Using UPET at the PET-OMAD-S level, we have calculated the density and mean nearest-neighbour distance of 13 crystals that contain zinc. The results are collected in the table below. Values of the mean atomic mass are derived from the formula rather than from the calculations.

| crystal | density (g/cm³) | mean atomic mass (u) | mean nearest-neighbour distance (Å) |
|---|---|---|---|
| ZnSiO3 (Ibam) | 3.4 | 28.3 | 1.6902 |
| Ca3ZnO4 (Pm-3m) | 4.1 | 31.2 | 2.3294 |
| Zn4SiGe3N8 (P1) | 5.5 | 38.7 | 1.8560 |
| ScZn3InO6 (R3m) | 5.5 | 41.1 | 1.9887 |
| Li2Zn2AsP (P-4m2) | 4.3 | 41.8 | 2.4852 |
| ZnP2 (I4_122) | 3.9 | 42.4 | 2.2748 |
| Na4MgZn3As4 (I-42m) | 4.1 | 51.0 | 2.7328 |
| Zn2CdHgP2Cl2 (Pmm2) | 4.9 | 72.1 | 2.3927 |
| Lu2ZnS4 (spinel) | 5.9 | 77.7 | 2.4284 |
| ZnHgS2 (P2) | 7.0 | 82.5 | 2.3717 |
| Zn3Ag3Ge2 (Pmm2) | 8.6 | 83.1 | 2.7476 |
| ZnRh (CsCl type) | 10.7 | 84.1 | 2.5730 |
| ZnBi (Pbca) | 8.7 | 137.2 | 2.6837 |

In broad terms, the mean nearest-neighbour distance tends to be larger where the mean atomic mass is higher. Comparing ZnHgS2 with Li2Zn2AsP illustrates a departure from the trend. With a mean atomic mass of 82.5 u against 41.8 u, ZnHgS2 might be expected to follow the pattern, yet its mean nearest-neighbour distance of 2.3717 Å is smaller than the 2.4852 Å found for Li2Zn2AsP.